# Table of density and mean nearest-neighbour distance for crystals that contain germanium

We calculated the density and mean nearest-neighbour distance of 14 crystals that contain germanium. The method was WC. The program was SIESTA. The results are collected in the table below. The mean atomic mass was not computed by the program. It is simply worked out from the formula.

| crystal | structure | density (g/cm³) | mean atomic mass (u) | mean nearest-neighbour distance (Å) |
|---|---|---|---|---|
| Ti4Si3Ge | P2/m | 4.9 | 43.54 | 2.6071 |
| Ni2Ge | Pnma | 9.0 | 63.34 | 2.3726 |
| Ge9Pb | R3m | 5.7 | 86.09 | 2.5075 |
| SiGe9 | R3m | 4.9 | 68.18 | 2.4591 |
| Ti3TaSi2Ge2 | Pmmm | 7.1 | 65.75 | 2.5985 |
| LaRhGe3 | I4mm | 7.7 | 91.94 | 2.5898 |
| Si2GeC | P3m1 | 3.8 | 35.20 | 2.0455 |
| Si3Ge | Pmma | 3.1 | 39.22 | 2.3793 |
| SiGeSn2 | Pm | 5.0 | 84.53 | 2.5453 |
| GeO2 | Fd-3m | 2.7 | 34.88 | 1.7368 |
| Si2GeSn | P-4m2 | 4.2 | 61.88 | 2.4881 |
| SnGeSiC | R3m | 5.1 | 57.86 | 2.1081 |
| Ge5Sn2S7 | C2/m | 4.6 | 58.93 | 2.6589 |
| GeS | rock salt | 4.5 | 52.34 | 2.6875 |

The density is highest for Ni2Ge. Its value is 9.0 g/cm³. The density is lowest for GeO2. Its value is 2.7 g/cm³. There is a tendency in the table. Crystals with a higher density generally show a higher mean atomic mass. It holds for most crystals, but not necessarily for all. The trend has exceptions, and Ti4Si3Ge and Si2GeSn are one example. Ti4Si3Ge has a higher density than Si2GeSn (4.9 g/cm³ versus 4.2 g/cm³). Still, the mean atomic mass of Ti4Si3Ge is lower (43.54 u versus 61.88 u). The atoms of Si2GeSn are heavier than those of Ti4Si3Ge. Even so, Si2GeSn is the less dense crystal. The reason is the room its atoms take up. The volume per atom is 24.5 Å³ for Si2GeSn and 14.7 Å³ for Ti4Si3Ge. Density is mean atomic mass divided by volume per atom, so the larger volume decides it. SiGeSn2 and SnGeSiC make an instructive pair. The density is 5.0 g/cm³ for SiGeSn2 and 5.1 g/cm³ for SnGeSiC. The mean atomic mass, however, is 84.53 u for SiGeSn2 and 57.86 u for SnGeSiC.